We calculated the work function and density of states near the Fermi level of 17 films with (11-20) faces with PW91 in VASP 6.6.1. The results are collected in the table below. Before these calculations, the structures had been relaxed with PBEsol, which is a different method.

```json
[
  {"crystal": "Ta2MnB6(11-20)", "crystal structure": "–", "film": "9 Å, Mn at the surface", "work function (eV)": 5.364, "DOS within 0.2 eV of the Fermi level (states/eV per atom)": 0.3},
  {"crystal": "SrAlGa(11-20)", "crystal structure": "P-6m2", "film": "10.9 Å", "work function (eV)": 3.711, "DOS within 0.2 eV of the Fermi level (states/eV per atom)": 0.9},
  {"crystal": "GaCu2Bi(11-20)", "crystal structure": "P-6m2", "film": "8.1 Å", "work function (eV)": 4.479, "DOS within 0.2 eV of the Fermi level (states/eV per atom)": 0.5},
  {"crystal": "AuSn(11-20)", "crystal structure": "NiAs type", "film": "8.7 Å", "work function (eV)": 4.417, "DOS within 0.2 eV of the Fermi level (states/eV per atom)": 0.4},
  {"crystal": "MoP(11-20)", "crystal structure": "WC type", "film": "6.4 Å", "work function (eV)": 4.588, "DOS within 0.2 eV of the Fermi level (states/eV per atom)": 0.8},
  {"crystal": "RhRu(11-20)", "crystal structure": "R-3m", "film": "5.3 Å", "work function (eV)": 4.728, "DOS within 0.2 eV of the Fermi level (states/eV per atom)": 1.5},
  {"crystal": "AlAg(11-20)", "crystal structure": "R-3m", "film": "10.2 Å", "work function (eV)": 4.303, "DOS within 0.2 eV of the Fermi level (states/eV per atom)": 0.4},
  {"crystal": "NbMnAs2(11-20)", "crystal structure": "P-3m1", "film": "6.8 Å", "work function (eV)": 4.545, "DOS within 0.2 eV of the Fermi level (states/eV per atom)": 0.9},
  {"crystal": "NiGe(11-20)", "crystal structure": "R-3m", "film": "9.8 Å", "work function (eV)": 4.645, "DOS within 0.2 eV of the Fermi level (states/eV per atom)": 0.6},
  {"crystal": "Ta2MoB6(11-20)", "crystal structure": "–", "film": "9 Å, Mo at the surface", "work function (eV)": 5.297, "DOS within 0.2 eV of the Fermi level (states/eV per atom)": 0.5},
  {"crystal": "Ta2NbB6(11-20)", "crystal structure": "–", "film": "9 Å, Nb at the surface", "work function (eV)": 4.665, "DOS within 0.2 eV of the Fermi level (states/eV per atom)": 0.3},
  {"crystal": "TaNbC2(11-20)", "crystal structure": "P-6m2", "film": "4.5 Å", "work function (eV)": 3.945, "DOS within 0.2 eV of the Fermi level (states/eV per atom)": 0.6},
  {"crystal": "TiW2(11-20)", "crystal structure": "CdI2 type", "film": "11.1 Å", "work function (eV)": 4.644, "DOS within 0.2 eV of the Fermi level (states/eV per atom)": 1.1},
  {"crystal": "TaN(11-20)", "crystal structure": "WC type", "film": "10.2 Å", "work function (eV)": 4.467, "DOS within 0.2 eV of the Fermi level (states/eV per atom)": 0.4},
  {"crystal": "Nb2CN(11-20)", "crystal structure": "P3m1", "film": "8.1 Å", "work function (eV)": 3.869, "DOS within 0.2 eV of the Fermi level (states/eV per atom)": 0.5},
  {"crystal": "CoCu2(11-20)", "crystal structure": "CdI2 type", "film": "6.2 Å", "work function (eV)": 4.495, "DOS within 0.2 eV of the Fermi level (states/eV per atom)": 0.9},
  {"crystal": "CoCu(11-20)", "crystal structure": "WC type", "film": "8.6 Å", "work function (eV)": 4.518, "DOS within 0.2 eV of the Fermi level (states/eV per atom)": 1.1}
]
```

The density of states near the Fermi level does not follow the work function in any clear way for these crystals. Of all crystals in the table, Ta2MnB6(11-20) has the largest work function and SrAlGa(11-20) the smallest. For NiGe(11-20) and TiW2(11-20), the work function is 4.645 eV and 4.644 eV, respectively, which is nearly the same. The density of states near the Fermi level is 0.6 states/eV per atom and 1.1 states/eV per atom, which is clearly different. Averaged over the 3 crystals that contain boron, the work function is 5.109 eV. Averaged over the rest, it is 4.382 eV.